For 7 films with (311) faces, density of states near the Fermi level and mean nearest-neighbour distance were computed with VASP at the PBE level and are collected below.

\begin{tabular}{lrrrr}
\hline
crystal & crystal structure & film & DOS within 0.2 eV of the Fermi level (states/eV per atom) & mean nearest-neighbour distance (Å) \\
\hline
Au(311) & – & 12 Å, Au at the surface & 0.30 & 2.86 \\
AlAu4(311) & – & 12 Å, Al at the surface & 0.34 & 2.70 \\
FeAu4(311) & – & 12 Å, Fe at the surface & 0.79 & 2.74 \\
Be2B(311) & antifluorite & 11.0 Å & 0.32 & 1.91 \\
CoAu4(311) & – & 12 Å, Co at the surface & 0.90 & 2.72 \\
NiAs2(311) & fluorite & 8.8 Å & 0.52 & 2.43 \\
Ni(311) & fcc & 9.5 Å & 1.71 & 2.43 \\
\hline
\end{tabular}

Among all entries, Ni(311) has the highest density of states near the Fermi level at 1.71 states/eV per atom, while Au(311) has the lowest at 0.30 states/eV per atom. No clear relation between mean nearest-neighbour distance and density of states near the Fermi level is apparent in this table.